**A look at densities across crystals that contain lithium**

Below you'll find the densities of 14 crystals that contain lithium. Everything was calculated in GPAW 26.7.0 at the SCAN level. Just to be clear, the mean atomic mass comes from the formula, not from the calculations.

\begin{tabular}{lrrr}
\hline
crystal & structure & density (g/cm³) & mean atomic mass (u) \\
\hline
LiGa2Ru & Heusler & 7.714 & 61.9 \\
LiGa2Ni & Heusler & 6.923 & 51.3 \\
LiNbN2 & R-3m & 5.122 & 32.0 \\
Li3Bi & Fm-3m & 5.059 & 57.4 \\
NaLiNb2N4 & P2/m & 5.034 & 34.0 \\
LiGaGe & half-Heusler & 4.678 & 49.8 \\
Li2Al2TeSe3 & C2 & 3.630 & 54.0 \\
Li3Sb & Fm-3m & 3.377 & 35.6 \\
LiAlGe & half-Heusler & 3.316 & 35.5 \\
Li3In & Fm-3m & 3.107 & 33.9 \\
LiScO2 & P-6m2 & 3.071 & 21.0 \\
LiScS2 & R-3m & 2.692 & 29.0 \\
Li4BN2Cl & P4/mmm & 1.227 & 12.8 \\
NaLi3 & Fm-3m & 0.724 & 11.0 \\
\hline
\end{tabular}

In most cases, a crystal with a higher mean atomic mass also has a higher density. It doesn't hold for Li2Al2TeSe3 compared with LiNbN2. Its mean atomic mass is higher (54.0 u against 32.0 u), yet its density, at 3.630 g/cm³, is lower than that of LiNbN2, at 5.122 g/cm³. Compare the volumes per atom: 24.72 Å³ for Li2Al2TeSe3 and 10.36 Å³ for LiNbN2. That difference is the whole reason Li2Al2TeSe3 comes out less dense, even though its atoms weigh more.